# A computational survey of lattice parameter a and transverse speed of sound in crystals of space group F-43m

The table lists the lattice parameter a and transverse speed of sound of 6 crystals of space group F-43m, calculated at the PET-OMat-S+D3(BJ) level with UPET 0.3.1. The mean atomic mass listed in the table is derived from the composition rather than from the calculations.

| crystal | mean atomic mass (u) | a (Å) | transverse speed of sound (km/s) |
|---|---|---|---|
| BeWO4 | 42.8 | 7.90 | 2.9 |
| Cd8TeSe6S | 95.8 | 12.28 | 1.6 |
| NaLaMgMoO6 | 37.8 | 7.82 | 2.9 |
| LiAl5S8 | 28.5 | 9.93 | 4.0 |
| BeMoO4 | 28.2 | 7.80 | 3.4 |
| Y4MgZnS8 | 50.1 | 10.97 | 2.7 |

Crystals with a higher mean atomic mass tend to have a lower transverse speed of sound. One departure from the trend concerns LiAl5S8 and BeMoO4: the mean atomic mass of LiAl5S8 is higher (28.5 u versus 28.2 u), yet its transverse speed of sound (4.0 km/s) is higher than that of BeMoO4 (3.4 km/s). The transverse speed of sound ranges from 1.6 km/s for Cd8TeSe6S to 4.0 km/s for LiAl5S8.